Calculated mean nearest-neighbour distance, band gap and density of crystals of space group R3m that contain oxygen

Below are 10 crystals of space group R3m that contain oxygen with their mean nearest-neighbour distance, band gap and density. All values were calculated with PBEsol using VASP.

```
crystal    mean nearest-neighbour distance (Å)  band gap (eV)  density (g/cm³)
AlAgPt3O8                               1.9984          1.044              9.2
BaPbO3                                  2.3141          0.000              8.3
GaInCdO4                                2.0398          0.645              6.7
CaHfO2                                  2.0891          0.354              6.1
ZnCuO2                                  1.9456          0.000              5.8
AlAgO2                                  1.8726          0.000              5.6
MgZn6O7                                 1.9724          0.779              5.3
NaNbO3                                  2.0234          2.244              4.4
MgTiO3                                  1.8695          2.214              3.4
LiNO3                                   1.4092          2.439              2.1
```

Crystals with a larger mean nearest-neighbour distance tend to have a higher density as well. Compare CaHfO2 with AlAgPt3O8. Although the mean nearest-neighbour distance of CaHfO2 is larger (2.0891 Å against 1.9984 Å), its density is lower, at 6.1 g/cm³ against 9.2 g/cm³.

AlAgPt3O8 and NaNbO3 nearly match in mean nearest-neighbour distance (1.9984 Å and 2.0234 Å), while their values of density, 9.2 g/cm³ and 4.4 g/cm³, are clearly apart. AlAgPt3O8 comes out on top for density with 9.2 g/cm³, while LiNO3 sits at the bottom with 2.1 g/cm³.